### A survey of densities of states near the Fermi level in crystals that contain lead

Here we compare 9 crystals that contain lead in terms of their densities of states near the Fermi level. The values were computed with r2SCAN, using the unnamed plane-wave code. The geometries used here come from an earlier relaxation with PBE. The mean atomic mass is not a result of the calculations. It follows directly from the chemical formula.

| crystal | structure | mean atomic mass (u) | DOS within 0.2 eV of the Fermi level (states/eV per atom) |
|---|---|---|---|
| Si3Ge2PbC2 | Pm | 58 | 0.27 |
| SrNb2PbO6 | I-42m | 58 | 0.33 |
| ZnCu2PbS4 | I-4 | 66 | 0.31 |
| SiGe2Pb | Pmn2_1 | 95 | 0.09 |
| ZnPb | CsCl type | 136 | 0.46 |
| GePb2 | I-4m2 | 162 | 0.29 |
| Pt5PbSb | P4/mmm | 186 | 0.62 |
| PtRhPb4 | I422 | 188 | 0.54 |
| PbBi | C2/m | 208 | 0.53 |

The density of states near the Fermi level spans a range from 0.09 states/eV per atom for SiGe2Pb to 0.62 states/eV per atom for Pt5PbSb. There is a general tendency for the mean atomic mass to be higher where the density of states near the Fermi level is higher. One exception is SrNb2PbO6: its density of states near the Fermi level of 0.33 states/eV per atom is higher than that of SiGe2Pb (0.09 states/eV per atom), but its mean atomic mass, 58 u, is lower than the 95 u of SiGe2Pb.